Calculated band gaps for crystals of space group Pmma

The rows hold 9 crystals of space group Pmma. Their band gaps are calculated values, obtained with HSE06 in VASP 6.6.1. Before these calculations, each structure was relaxed with PBEsol. The mean atomic mass was not computed. It is read off the chemical formula.

```json
[
  {"crystal": "HfTiO4", "mean atomic mass (u)": 48.4, "band gap (eV)": 3.52},
  {"crystal": "ZrTiO4", "mean atomic mass (u)": 33.8, "band gap (eV)": 3.50},
  {"crystal": "RbAuTe", "mean atomic mass (u)": 136.7, "band gap (eV)": 1.52},
  {"crystal": "Te", "mean atomic mass (u)": 127.6, "band gap (eV)": 0.00},
  {"crystal": "CsAuTe", "mean atomic mass (u)": 152.5, "band gap (eV)": 1.81},
  {"crystal": "KNaLi2Te2", "mean atomic mass (u)": 55.2, "band gap (eV)": 2.82},
  {"crystal": "ScInN2", "mean atomic mass (u)": 46.9, "band gap (eV)": 1.95},
  {"crystal": "TiGeO4", "mean atomic mass (u)": 30.7, "band gap (eV)": 3.79},
  {"crystal": "BaSrTi2O6", "mean atomic mass (u)": 41.7, "band gap (eV)": 3.22}
]
```

Band gap and mean atomic mass run in opposite directions, as a rule. A larger band gap mostly comes with a lower mean atomic mass. HfTiO4 and BaSrTi2O6 go against this. HfTiO4 has the larger band gap (3.52 eV against 3.22 eV) but the higher mean atomic mass (48.4 u against 41.7 u). The crystals that contain oxygen, 4 of them, have a mean band gap of 3.51 eV. For those that do not, it is 1.62 eV. At the top for band gap stands TiGeO4, with 3.79 eV. At the bottom stands Te, with 0.00 eV.